This table reports calculated maximum shift of a host atom and outward shift of the neighbours for 7 aluminium vacancies. The calculations used PBEsol in the unnamed plane-wave code.

| crystal | crystal structure | defect | max. shift of a host atom (Å) | mean outward shift of neighbours (Å) |
|---|---|---|---|---|
| TiNbAl2Ru4 | R-3m | Al vacancy, cell of 31 atoms | 0.0 | 0.00 |
| Al5Rh2 | P6_3/mmc | Al vacancy (next to 8 Al and 4 Rh), cell of 27 atoms | 0.1 | -0.05 |
| AlP | wurtzite | Al vacancy, cell of 47 atoms | 0.1 | -0.12 |
| GaAlN2 | P3m1 | Al vacancy, cell of 35 atoms | 0.2 | 0.23 |
| Al2GaSb3 | P3m1 | Al vacancy (site 1 of 2), cell of 23 atoms | 0.4 | -0.33 |
| AlIn2As3 | P3m1 | Al vacancy, cell of 23 atoms | 0.7 | -0.24 |
| Al3SbAs2 | P3m1 | Al vacancy (next to 3 As and 1 Sb), cell of 53 atoms | 0.7 | -0.27 |

- The data show a tendency for the maximum shift of a host atom to be smaller in crystals whose outward shift of the neighbours is larger.
- The Al vacancy in GaAlN2 and the Al vacancy in Al5Rh2 depart from this tendency. The Al vacancy in GaAlN2 has the larger outward shift of the neighbours (0.23 Å against -0.05 Å), yet its maximum shift of a host atom (0.2 Å) is larger than that of the Al vacancy in Al5Rh2 (0.1 Å).
- The outward shift of the neighbours ranges from -0.33 Å for the Al vacancy in Al2GaSb3 to 0.23 Å for the Al vacancy in GaAlN2.